The band gap, ionisation energy and electron affinity of films that contain tin

Using CP2K at the PBE+D3 level, we calculated the band gap, ionisation energy and electron affinity of 8 films that contain tin. The table summarizes the results. All structures had been relaxed with PBEsol prior to these calculations.

| crystal | crystal structure | film | band gap (eV) | ionisation energy (eV) | electron affinity (eV) |
|---|---|---|---|---|---|
| GeSnO4(100) | Cmmm | 12.9 Å | 0.73 | 7.850 | 7.12 |
| SnSiO4(110) | C222_1 | 10.2 Å | 2.47 | 8.582 | 6.11 |
| Mg2SiSnN4(100) | I-4 | 9.4 Å | 0.16 | 5.272 | 5.11 |
| CdSnO3(0001) | R-3 | 5.0 Å | 2.10 | 6.251 | 4.15 |
| SiGe2Sn(010) | Fmm2 | 14.8 Å, H-capped | 0.34 | 4.420 | 4.08 |
| Ge3Sn(11-20) | R3m | 6.3 Å, H-capped | 1.06 | 4.694 | 3.63 |
| SnPbOF2(100) | Pmmn | 15.9 Å | 2.45 | 5.929 | 3.48 |
| SiGe3Sn2(11-20) | P3m1 | 4.2 Å, H-capped | 1.83 | 4.678 | 2.85 |

- A higher ionisation energy mostly goes with a larger electron affinity.
- The trend does not hold for SnPbOF2(100) and SiGe2Sn(010). Although the ionisation energy of SnPbOF2(100) is higher (5.929 eV versus 4.420 eV), its electron affinity, 3.48 eV, is smaller than that of SiGe2Sn(010), 4.08 eV.
- Crystals that contain oxygen, 4 in number, average 7.153 eV in ionisation energy, while the rest average 4.766 eV.
- The ionisation energy spans from 4.420 eV for SiGe2Sn(010) to 8.582 eV for SnSiO4(110).